## Point defects in crystals that contain scandium and their change in volume per atom and distance to the site's neighbours

Here we collect 13 point defects in crystals that contain scandium. For each one the table gives the change in volume per atom and distance to the site's neighbours, calculated with SevenNet-l3i5 using SevenNet 0.13.0.

```
crystal    crystal structure                      defect  change in volume (%)  mean distance to neighbours (Å)
Sc4C3                   R-3m                     16.7% N                  −2.6                             2.41
Mg2Sc               P6_3/mmc                    6.25% Al                  −1.7                             3.17
Sc3In2N5                C2/m                    11.1% Ti                  −1.1                             2.17
ScTe                P6_3/mmc                    6.25% Cl                  −0.5                             3.10
ScPt3             Cu3Au type                    8.33% Li                  −0.1                             2.82
ScGa2N3               P6_3mc   C-doped, cell of 48 atoms                   0.2                             2.04
LuScTa2O8                 P2  Nb-doped, cell of 24 atoms                   0.2                             2.04
Sc2InN3                 C2/m                     8.33% C                   0.4                             2.29
Sc2SiGeO7                 Cm                     4.76% N                   0.5                             1.73
Y2ScAlN4                 R3m   O-doped, cell of 32 atoms                   0.5                             2.38
CaScPt4                F-43m  Sr-doped, cell of 24 atoms                   1.1                             3.26
ScN                rock salt                     6.25% S                   3.3                             2.43
ScInO3                   R-3                    8.33% Cl                   6.7                             2.72
```

The change in volume per atom ranges from −2.6 % for Sc4C3 with 16.7% N up to 6.7 % for ScInO3 with 8.33% Cl. In this table there is no clear relation between distance to the site's neighbours and change in volume per atom. Sc4C3 with 16.7% N and ScN with 6.25% S almost match in distance to the site's neighbours, at 2.41 Å and 2.43 Å, but differ clearly in change in volume per atom, at −2.6 % and 3.3 %.